## Calculated density of states near the Fermi level and defect formation energy of point defects in crystals that contain platinum

The table gives density of states near the Fermi level and defect formation energy for 11 point defects in crystals that contain platinum, calculated with PBE+D3(BJ) in GPAW 26.7.0.

| crystal | crystal structure | defect | DOS within 0.4 eV of the Fermi level (states/eV per atom) | defect formation energy (eV) |
|---|---|---|---|---|
| Pt3Te2Se3S | P3m1 | Se-on-Te antisite (site 2 of 2), cell of 36 atoms | 0.307 | -0.104 |
| Pt3TeSe5 | Cm | Te-on-Se antisite (site 3 of 5), cell of 27 atoms | 0.304 | 0.148 |
| Pt2TeSe2S | Pm | H interstitial, cell of 25 atoms | 0.322 | 0.652 |
| PtSeS | P3m1 | Cu interstitial, cell of 28 atoms | 0.277 | 1.461 |
| Pt2SnSe6 | P-3m1 | Se-on-Sn antisite, cell of 36 atoms | 0.203 | 1.477 |
| TiPt3Se7S | Pm | Se vacancy (site 5 of 7), cell of 23 atoms | 0.330 | 1.952 |
| PtSe2 | CdI2 type | Pt interstitial, −1.5% biaxial strain in the (0001) plane, cell of 28 atoms | 0.374 | 2.246 |
| PtTe2 | CdI2 type | Pt interstitial, cell of 28 atoms | 0.433 | 2.394 |
| TaPt3Se7S | P3m1 | Pt vacancy (site 3 of 3), cell of 35 atoms | 0.475 | 2.988 |
| TaPtSe2S2 | P-3m1 | Ta vacancy, cell of 23 atoms | 0.323 | 3.407 |
| TiPtTe2Se2 | Pm | Ti vacancy, cell of 23 atoms | 0.390 | 3.650 |

The defect formation energy ranges from -0.104 eV for the Se-on-Te antisite in Pt3Te2Se3S to 3.650 eV for the Ti vacancy in TiPtTe2Se2. A higher density of states near the Fermi level tends to go with a higher defect formation energy, though not in every case.

One exception: the Se-on-Te antisite in Pt3Te2Se3S has a higher density of states near the Fermi level than the Se-on-Sn antisite in Pt2SnSe6, 0.307 states/eV per atom against 0.203 states/eV per atom, but a lower defect formation energy, -0.104 eV against 1.477 eV. The H interstitial in Pt2TeSe2S (0.322 states/eV per atom) and the Ta vacancy in TaPtSe2S2 (0.323 states/eV per atom) are close in density of states near the Fermi level, yet their defect formation energy values, 0.652 eV and 3.407 eV, differ clearly. Each defect is neutral, and its energy assumes that atoms come from or go to the pure elements.